# Transverse speed of sound, lattice parameter c, density and elastic constant C13 of crystals of space group R3c that contain oxygen

For 14 crystals of space group R3c that contain oxygen, the transverse speed of sound, lattice parameter c, density and elastic constant C13 were calculated with MACE-MPA-0. The calculations were run in MACE, and the results are collected in the table.

| crystal | transverse speed of sound (km/s) | c (Å) | density (g/cm³) | C13 (GPa) |
|---|---|---|---|---|
| GdGaO3 | 2.8 | 13.36 | 7.84 | 70.9 |
| MgTiO3 | 4.5 | 13.99 | 3.77 | 83.9 |
| LuGaO3 | 2.8 | 14.02 | 8.39 | 89.1 |
| ScAlO3 | 5.1 | 13.33 | 3.98 | 91.5 |
| GaInO3 | 3.3 | 14.03 | 6.76 | 95.3 |
| CdSnO3 | 3.0 | 14.24 | 7.22 | 96.6 |
| ScGaO3 | 3.9 | 13.95 | 4.93 | 99.8 |
| MgSiO3 | 5.9 | 12.54 | 3.85 | 99.8 |
| ScInO3 | 3.6 | 14.63 | 5.47 | 103.9 |
| ZnSiO3 | 4.8 | 12.54 | 5.38 | 106.8 |
| TiInO3 | 2.9 | 14.02 | 5.92 | 113.1 |
| ZrCdO3 | 3.1 | 14.71 | 6.18 | 115.9 |
| MnSnO3 | 3.4 | 14.36 | 5.93 | 119.2 |
| AlGaO3 | 4.7 | 13.30 | 5.16 | 119.5 |

The density of LuGaO3, 8.39 g/cm³, is the highest value in the table. At the other end, 3.77 g/cm³ is obtained for MgTiO3. Crystals with a higher transverse speed of sound tend to have a lower density. This does not hold for every pair. GaInO3 has a higher transverse speed of sound than TiInO3 (3.3 km/s against 2.9 km/s), but a higher density (6.76 g/cm³ against 5.92 g/cm³). When one element is replaced by the next one down its group, the density rises at each step: ScAlO3 3.98 g/cm³, ScGaO3 4.93 g/cm³, ScInO3 5.47 g/cm³. Averaged over the 5 crystals that contain gallium, the density is 6.62 g/cm³. For the remaining crystals, the average is 5.30 g/cm³.